## Computed change in volume per atom and distance to the site's neighbours for a set of point defects in crystals that contain tin

Below are 16 point defects in crystals that contain tin with their change in volume per atom and distance to the site's neighbours. All values were calculated with PBEsol using VASP.

```
crystal      crystal structure                                              defect  change in volume (%)  mean distance to neighbours (Å)
Ti5Sn3                P6_3/mcm                          Bi-doped, cell of 32 atoms                  0.53                            2.937
Si3Sn2                     R3m                                             5.56% P                 -0.34                            2.509
InAg2Sn                 P4/mmm                                            12.5% Al                 -1.33                            2.958
CdSnSb2                  I-42d  12.5% In, +0.75% biaxial strain in the (001) plane                 -0.31                            2.814
Cu2AgSn                  P-6m2                          In-doped, cell of 32 atoms                  0.14                            2.675
Zn2Sn2Sb3As                 C2                          Bi-doped, cell of 32 atoms                  0.55                            2.809
ZnSnP2                   I-42d                          Ni-doped, cell of 32 atoms                 -1.52                            2.181
Sn4PbSe5                I4/mmm                                              25% Ga                 -3.71                            2.924
ZnSnBi2O6                   R3                          As-doped, cell of 40 atoms                  0.69                            2.296
Si6SnC7                    R3m                                             4.76% B                  0.49                            2.046
Si4GeSn3                    P2                                            16.7% As                 -2.33                            2.598
SiGeSnN4                    Cc                          Nb-doped, cell of 28 atoms                 -0.81                            1.963
Si5Sn3                    P3m1                                               20% P                 -0.46                            2.444
Si3Ge2Sn                  P3m1                           B-doped, cell of 24 atoms                 -4.06                            2.183
Si4SnC5                     Cm                          Al-doped, cell of 30 atoms                  0.98                            2.002
Sn3N4                   P6_3/m                                             12.5% C                  2.33                            2.106
```

In this table, change in volume per atom and distance to the site's neighbours show no clear relation. The largest distance to the site's neighbours in the table belongs to InAg2Sn with 12.5% Al (2.958 Å), the smallest to Nb-doped SiGeSnN4 (1.963 Å).